### Computed mean nearest-neighbour distance and surface energy for films with (111) faces

This table collects the mean nearest-neighbour distance and surface energy of 15 films with (111) faces. Each value was calculated in SevenNet 0.13.0 with SevenNet-l3i5.

| crystal | crystal structure | film | mean nearest-neighbour distance (Å) | surface energy (J/m²) |
|---|---|---|---|---|
| Mg2Sn(111) | antifluorite | 7.8 Å | 2.88 | 0.35 |
| CaF2(111) | fluorite | 9.4 Å | 2.37 | 0.39 |
| Cu2O(111) | Pn-3m | 9.8 Å | 1.85 | 0.80 |
| Au3Pt(111) | Cu3Au type | 4.7 Å | 2.75 | 0.94 |
| Ti3Ag(111) | Cu3Au type | 9.3 Å | 2.74 | 0.97 |
| CoSi2(111) | fluorite | 9.2 Å | 2.30 | 1.35 |
| NiCu3(111) | Cu3Au type | 4.1 Å | 2.45 | 1.35 |
| Fe3Pd(111) | Cu3Au type | 8.5 Å | 2.48 | 1.45 |
| Ni3Ge(111) | Cu3Au type | 6.1 Å | 2.48 | 1.48 |
| Rh(111) | fcc | 11.1 Å | 2.71 | 1.58 |
| NbCo3(111) | Cu3Au type | 8.3 Å | 2.53 | 1.76 |
| AlNi3(111) | Cu3Au type | 4.1 Å | 2.45 | 1.84 |
| Co(111) | fcc | 12.0 Å | 2.47 | 1.88 |
| Ni(111) | fcc | 18.0 Å | 2.48 | 1.93 |
| W(111) | bcc | 4.6 Å | 2.67 | 6.07 |

Here the mean nearest-neighbour distance varies without clear regard to the surface energy. The highest surface energy in the table belongs to W(111) (6.07 J/m²), the lowest to Mg2Sn(111) (0.35 J/m²).